## Computed mean nearest-neighbour distance, basal-plane product of resistivity and mean free path and Fermi velocity of selected crystals of space group P3m1 that contain palladium

The table below gives the mean nearest-neighbour distance, basal-plane product of resistivity and mean free path and Fermi velocity of 6 crystals of space group P3m1 that contain palladium, calculated with r2SCAN in the unnamed code. Whether every crystal here can be made is beyond what these calculations show. Some of them exist only on paper.

```
crystal	mean nearest-neighbour distance (Å)	basal-plane product of resistivity and mean free path (×10⁻¹⁶ Ω m²)	mean Fermi velocity (×10⁵ m/s)
InAgAuPd	2.7165	13.3	9.153
CuPd2Sb	2.6113	11.8	5.442
NiAuPdSn	2.5204	11.7	5.115
AuPdSnSb	2.7701	10.7	8.971
InCuPd2	2.6660	9.7	6.183
CuAuPd2	2.6660	7.5	4.584
```

The Fermi velocity is highest for InAgAuPd and lowest for CuAuPd2, with values of 9.153 ×10⁵ m/s and 4.584 ×10⁵ m/s. On the whole, the Fermi velocity and the mean nearest-neighbour distance rise together: a higher Fermi velocity mostly goes with a larger mean nearest-neighbour distance. For CuPd2Sb and CuAuPd2, the relation is reversed. The Fermi velocity of CuPd2Sb is higher (5.442 ×10⁵ m/s against 4.584 ×10⁵ m/s), but its mean nearest-neighbour distance is smaller (2.6113 Å against 2.6660 Å). The 3 crystals that contain copper have a mean Fermi velocity of 5.403 ×10⁵ m/s, while the others have a mean of 7.746 ×10⁵ m/s.